Calculated mean nearest-neighbour distance, bulk modulus and formation energy of crystals of space group P-3m1 that contain nitrogen

This table contains 10 crystals of space group P-3m1 that contain nitrogen. Their mean nearest-neighbour distance, bulk modulus and formation energy were not taken from experiment but calculated with MACE-MPA-0 in MACE 0.3.16.

| crystal | mean nearest-neighbour distance (Å) | bulk modulus (GPa) | formation energy (eV/atom) |
|---|---|---|---|
| TiMo3N4 | 2.161 | 395 | -0.71 |
| NbCrMo2N4 | 2.146 | 385 | -0.56 |
| TiNb2CN2 | 2.164 | 297 | -1.10 |
| Ti4CN3 | 2.121 | 272 | -1.45 |
| Hf3Nb2MoN6 | 2.230 | 263 | -1.26 |
| Ti2MnFe9N3 | 2.041 | 190 | -0.21 |
| YSc5N6 | 2.285 | 183 | -1.89 |
| Sc2InN3 | 2.277 | 175 | -1.19 |
| ScIn2N3 | 2.308 | 163 | -0.47 |
| Ti4In2CN | 2.339 | 144 | -0.91 |

The bulk modulus ranges from 144 GPa for Ti4In2CN to 395 GPa for TiMo3N4. The bulk modulus and the mean nearest-neighbour distance largely run in opposite directions: the larger the mean nearest-neighbour distance, the lower the bulk modulus in most cases. Against this tendency, the bulk modulus of TiMo3N4 (395 GPa) is higher than that of Ti2MnFe9N3 (190 GPa), even though the mean nearest-neighbour distance of TiMo3N4 (2.161 Å) is larger than that of Ti2MnFe9N3 (2.041 Å). Of the crystals listed, 3 contain molybdenum. Their mean bulk modulus is 348 GPa, against 203 GPa for the remaining entries.